Crystals of space group F222, calculated lattice parameter b, density and mean nearest-neighbour distance

Values of lattice parameter b, density and mean nearest-neighbour distance are given for 13 crystals of space group F222. All were obtained from PET-OMAD-S calculations performed with UPET.

\begin{tabular}{lrrr}
\hline
crystal & b (Å) & density (g/cm³) & mean nearest-neighbour distance (Å) \\
\hline
TiVSi4 & 8.049 & 4.453 & 2.486 \\
ScNbSi4 & 8.366 & 4.593 & 2.580 \\
TiSiGe & 8.357 & 5.621 & 2.571 \\
ScNbGa4 & 8.118 & 6.835 & 2.644 \\
ZrTaSi4 & 8.404 & 7.011 & 2.595 \\
TiWSi4 & 8.146 & 7.046 & 2.505 \\
ScNbGe4 & 8.691 & 7.129 & 2.677 \\
ScNbSn4 & 9.405 & 7.952 & 2.918 \\
ScTaGa2As2 & 8.725 & 8.591 & 2.665 \\
ScTaGe4 & 8.670 & 8.638 & 2.670 \\
ScTaIn2As2 & 9.081 & 8.886 & 2.790 \\
TiTaGe4 & 8.562 & 9.186 & 2.618 \\
ScTaPb4 & 9.706 & 12.247 & 2.974 \\
\hline
\end{tabular}

Where the lattice parameter b is larger, the mean nearest-neighbour distance is mostly larger too. ScNbSi4 and ScNbGa4 are one exception. ScNbSi4 has the larger lattice parameter b of the two, 8.366 Å compared with 8.118 Å, while its mean nearest-neighbour distance, 2.580 Å, is smaller than that of ScNbGa4, 2.644 Å.

For ScNbSi4 2.580 Å, ScNbGe4 2.677 Å, ScNbSn4 2.918 Å, which differ only in one element taken from successive periods of the same group, the mean nearest-neighbour distance increases steadily. The mean nearest-neighbour distance is largest for ScTaPb4, at 2.974 Å, and smallest for TiVSi4, at 2.486 Å.